Calculated band gaps for crystals of space group P6_3mc

Here are 8 crystals of space group P6_3mc with their band gaps. These values come from HSE06 calculations run in VASP. Before these calculations, the structures had been relaxed with a different method, PBEsol. The mean atomic mass is listed for reference. It is fixed by the composition, not computed.

| crystal | mean atomic mass (u) | band gap (eV) |
|---|---|---|
| CaAuAs | 104 | 0.00 |
| SiGe | 50 | 0.93 |
| MgS | 28 | 4.57 |
| Hg2TeS | 140 | 0.00 |
| Si2GeC3 | 27 | 2.81 |
| LaAuPb | 181 | 0.00 |
| MgAuAs | 99 | 0.00 |
| ZrSi2C3 | 31 | 1.30 |

On the whole, mean atomic mass and band gap move in opposite directions here. Where the mean atomic mass is higher, the band gap is usually smaller. For MgS and Si2GeC3, the mean atomic mass is 28 u and 27 u, and the band gap is 4.57 eV and 2.81 eV. Here the crystal with the higher mean atomic mass has the larger band gap, against the tendency.